**Computed surface energy and mean nearest-neighbour distance for films with (11-20) faces that contain nitrogen**

The table reports surface energy and mean nearest-neighbour distance for 10 films with (11-20) faces that contain nitrogen. These values were not measured but calculated, with MACE-MPA-0 in MACE 0.3.16.

| crystal | crystal structure | film | surface energy (J/m²) | mean nearest-neighbour distance (Å) |
|---|---|---|---|---|
| InN(11-20) | wurtzite | 3.6 Å | 1.01 | 2.0833 |
| Al3GaPN3(11-20) | P3m1 | 6.6 Å | 1.07 | 1.9136 |
| ScGaN2(11-20) | R3m | 8.3 Å | 1.23 | 1.9603 |
| YScIn2N4(11-20) | R-3m | 6.7 Å | 1.48 | 2.1826 |
| VWCN(11-20) | R3m | 6.0 Å | 2.04 | 1.9890 |
| VN(11-20) | WC type | 4.1 Å | 2.07 | 1.9361 |
| AlN(11-20) | wurtzite | 6.2 Å | 2.11 | 1.8383 |
| TiAlN2(11-20) | R-3m | 7.2 Å | 2.29 | 2.0033 |
| Zr2Hf2CN3(11-20) | P-3m1 | 6.3 Å | 2.42 | 2.1704 |
| HfTiCN(11-20) | R3m | 9.5 Å | 2.92 | 2.0872 |

Within this set, the mean nearest-neighbour distance cannot be inferred from the surface energy, as no clear trend connects the two. The largest mean nearest-neighbour distance in the table is found for YScIn2N4(11-20) (2.1826 Å), and the smallest mean nearest-neighbour distance for AlN(11-20) (1.8383 Å).